Mean nearest-neighbour distance and band gap for a set of crystals that contain bismuth

Below are 13 crystals that contain bismuth with their mean nearest-neighbour distance and band gap. The values come from calculations with PBE+D3(BJ), run in VASP.

```
crystal             mean nearest-neighbour distance (Å)  band gap (eV)
Bi2SO2 (R-3m)                                    2.4316            1.3
BiSbS2Br2 (Pmn2_1)                               2.7177            1.7
LuIn2Bi2As (P-6m2)                               2.7760            0.0
WBiBr (P-6m2)                                    2.7935            0.0
BiSb5Se6 (P3m1)                                  2.8636            0.0
Bi5SbSe6 (P3m1)                                  2.9226            0.0
Bi4Sb4Te5Se6S (Pm)                               2.9297            0.3
Bi4Se3 (C2/m)                                    2.9592            0.0
Sc2Bi2Te3 (R-3m)                                 2.9727            0.0
BiTeI (P2_1/c)                                   3.0062            1.1
Bi7SbTe12 (R3m)                                  3.0797            0.2
BiI3 (P-31m)                                     3.0946            2.2
BiI (zinc blende)                                3.2189            0.0
```

The mean nearest-neighbour distance varies without a clear pattern as the band gap changes.